The following table contains calculated values of effective electron mass and minimum direct gap for 7 crystals of three elements. The calculations were carried out in VASP with LDA. For the relaxation of the crystal structures, which was done before these calculations, PBE had been used. The mean atomic mass in the table is not a result of the calculations. It follows directly from the formula.

| crystal | electron mass (mₑ) | minimum direct gap (eV) | mean atomic mass (u) |
|---|---|---|---|
| LuY3O6 (R3) | 0.455 | 4.315 | 53.8 |
| BaTiO3 (cubic perovskite) | 0.572 | 1.773 | 46.6 |
| ZrSi2O6 (C222) | 0.605 | 5.017 | 27.0 |
| K3Cd2Cl7 (I4/mmm) | 0.410 | 2.558 | 49.2 |
| AlPO4 (P3_121) | 0.515 | 5.455 | 20.3 |
| Hf3Ti3N8 (Imm2) | 0.389 | 0.868 | 56.5 |
| HfZn2O4 (spinel) | 0.328 | 2.417 | 53.3 |

It can be seen that effective electron mass and mean atomic mass mostly run in opposite directions: the crystals with a larger effective electron mass usually have a lower mean atomic mass. Not all crystals follow the trend, as LuY3O6 and K3Cd2Cl7 show. The effective electron mass is larger for LuY3O6 (0.455 mₑ versus 0.410 mₑ), but the mean atomic mass of LuY3O6, 53.8 u, is higher than that of K3Cd2Cl7, 49.2 u.